Calculated volume per atom and formation energy for crystals of space group P4_2/mnm

This table holds volume per atom and formation energy for 7 crystals of space group P4_2/mnm. The values come from PBEsol calculations run in GPAW. Unlike the other columns, the mean atomic mass comes from the formula and was not calculated.

```
crystal  volume per atom (Å³)  formation energy (eV/atom)  mean atomic mass (u)
In3Fe                   20.32                       0.002                100.08
Al3Ru                   17.23                      -0.444                 45.50
BiO2                    15.29                      -1.014                 80.33
Ga3Co                   15.28                      -0.311                 67.03
SbO2                    13.50                      -1.238                 51.25
AsO2                    10.97                      -0.935                 35.64
WO2                     10.94                      -1.961                 71.95
```

There is a tendency for the formation energy to be higher in crystals whose volume per atom is larger. An exception appears with Al3Ru (volume per atom 17.23 Å³, formation energy -0.444 eV/atom) and Ga3Co (volume per atom 15.28 Å³, formation energy -0.311 eV/atom): the crystal with the larger volume per atom, Al3Ru, has the lower formation energy.